Crystals that contain germanium: elastic constant C44 and volume per atom

We calculated the elastic constant C44 and volume per atom of 15 crystals that contain germanium with PET-MAD-S 1.6, using UPET 0.3.1. The table collects the results.

| crystal | C44 (GPa) | volume per atom (Å³) |
|---|---|---|
| GePb5C2 (R3m) | 1.03 | 25.86 |
| MgZnGeSb2 (P-6m2) | 2.75 | 26.46 |
| Pt4GePb (P-6m2) | 7.86 | 16.92 |
| Ge5Pb4C (R3m) | 10.71 | 28.13 |
| Si6GePb3 (R3m) | 27.77 | 26.22 |
| ZnGeO3 (R-3) | 32.43 | 9.86 |
| Ge3Sn4C (P-43m) | 37.73 | 25.12 |
| Si3Ge5Sn2 (I-4m2) | 43.49 | 24.14 |
| Si4Ge2SnC (P3m1) | 43.55 | 19.73 |
| Si4GeSnC2 (P3m1) | 49.72 | 16.68 |
| GeSnS2 (R-3m) | 50.29 | 22.28 |
| SiGe (R3) | 54.37 | 19.42 |
| HfGeN2 (P4/mmm) | 75.77 | 11.62 |
| SiGe5N8 (I-4) | 171.11 | 10.93 |
| Si4GeSnN8 (R3m) | 194.24 | 9.30 |

Crystals with a higher elastic constant C44 mostly have a smaller volume per atom. ZnGeO3 and GeSnS2 are one counterexample. The elastic constant C44 of GeSnS2 (50.29 GPa) is higher than that of ZnGeO3 (32.43 GPa), but the volume per atom of GeSnS2 (22.28 Å³) is larger than that of ZnGeO3 (9.86 Å³).

Ge3Sn4C and Pt4GePb also break the tendency. Ge3Sn4C has the higher elastic constant C44 of the two, 37.73 GPa against 7.86 GPa, while its volume per atom of 25.12 Å³ is larger than the 16.92 Å³ of Pt4GePb. The elastic constant C44 ranges from 1.03 GPa for GePb5C2 up to 194.24 GPa for Si4GeSnN8.